## Calculated shear modulus and longitudinal speed of sound of crystals of two elements

Using PBEsol in VASP 6.6.1, we obtained the shear modulus and longitudinal speed of sound of 10 crystals of two elements. The table shows them.

```
crystal,structure,shear modulus (GPa),longitudinal speed of sound (km/s)
BP,zinc blende,163.6,11.356
TiAl3,Pmm2,67.3,7.595
TiAl,P2/m,62.7,7.179
VFe,CsCl type,61.9,6.424
SnO2,Fd-3m,54.4,5.374
GaP,WC type,30.4,5.067
KF,rock salt,18.3,4.753
Pt3N,P6_322,27.7,4.021
Ca3Pb,Cu3Au type,25.6,3.805
CaBr2,Pnnm,10.2,3.178
```

In most cases, a higher shear modulus goes with a higher longitudinal speed of sound. Pt3N and KF go against this trend. The shear modulus of Pt3N is higher (27.7 GPa against 18.3 GPa). Yet its longitudinal speed of sound is lower: 4.021 km/s against 4.753 km/s.